We calculated the band gap and effective electron mass of 10 crystals that contain oxygen. The method was r2SCAN+D3(BJ), and the program was GPAW. The geometries used here come from an earlier relaxation with PBE. The mean atomic mass in the table comes from the formula alone. No calculation was needed for it.

```
crystal         structure  band gap (eV)  electron mass (mₑ)  mean atomic mass (u)
ZnGa4CdO8            C2/m            1.3                 0.2                    42
GaP3O9                 Cc            5.5                 0.6                    24
KNaO         half-Heusler            2.1                 0.4                    26
Li4H3BrO3          P2_1/m            5.1                 0.5                    14
Si2CO6               C222            6.6                 0.5                    18
InP3O9                 Cc            5.1                 0.6                    27
MgZnAl4O8           F-43m            5.0                 0.4                    23
MgZn2CdO4              Pm            1.1                 0.2                    41
Li8H6BrClO6            Pm            5.2                 0.6                    12
AlInO3                R3c            2.9                 0.3                    38
```

- Of all crystals listed, Si2CO6 has the largest band gap (6.6 eV). MgZn2CdO4 has the smallest band gap (1.1 eV).
- In this table, band gap and effective electron mass mostly rise together. A few crystals may depart from this.
- The trend does not hold for Si2CO6 and InP3O9. Si2CO6 has a larger band gap than InP3O9 (6.6 eV and 5.1 eV). Its effective electron mass of 0.5 mₑ is still smaller than the 0.6 mₑ of InP3O9.
- Averaged over the 3 crystals that contain zinc, the band gap is 2.5 eV. Averaged over the rest, it is 4.6 eV.
- InP3O9 and MgZnAl4O8 have nearly the same band gap, at 5.1 eV and 5.0 eV. Their effective electron masses differ clearly, at 0.6 mₑ and 0.4 mₑ.